We calculated the density and mean nearest-neighbour distance of 9 crystals of four elements. The method was MACE-MPA-0, and the runs were done in MACE 0.3.16. The mean atomic mass is given by the composition. The calculations do not produce it.

| crystal | density (g/cm³) | mean nearest-neighbour distance (Å) | mean atomic mass (u) |
|---|---|---|---|
| Lu2CoPtSb2 (R3m) | 10.850 | 2.72 | 141.2 |
| GaGePbH (P3m1) | 7.191 | 2.14 | 87.6 |
| MgHg4Te4Se (I-4) | 6.661 | 2.78 | 141.6 |
| Sr4WMoO8 (Cmmm) | 6.016 | 2.13 | 54.2 |
| ScGaIn2N4 (Pm) | 5.697 | 2.06 | 50.0 |
| HfTiV2Si8 (Cm) | 5.430 | 2.47 | 46.1 |
| Si2GeSnSe8 (Pmmm) | 5.029 | 2.53 | 73.3 |
| NbCu3Se2S2 (Cmm2) | 4.676 | 2.37 | 63.2 |
| YMg2VO6 (Cc) | 3.670 | 1.91 | 28.4 |

In the table, Lu2CoPtSb2 has the highest density. That value is 10.850 g/cm³. At the other end sits YMg2VO6, with 3.670 g/cm³. The mean atomic mass and the density tend to move together. A higher mean atomic mass usually comes with a higher density. There can be exceptions. Compare Si2GeSnSe8 with Sr4WMoO8. The mean atomic mass is 73.3 u for Si2GeSnSe8 and 54.2 u for Sr4WMoO8. The density is 5.029 g/cm³ for Si2GeSnSe8 and 6.016 g/cm³ for Sr4WMoO8. So here the trend breaks, since the density of Si2GeSnSe8 is lower. Here Si2GeSnSe8 loses to Sr4WMoO8 in density. Its atoms are heavier, so that cannot be it. Its atoms take more room, at 24.193 Å³ each against 14.950 Å³. Since density is mean atomic mass over volume per atom, that settles it. Take Lu2CoPtSb2 and MgHg4Te4Se. The mean atomic mass barely differs, 141.2 u versus 141.6 u. The density does differ, 10.850 g/cm³ versus 6.661 g/cm³.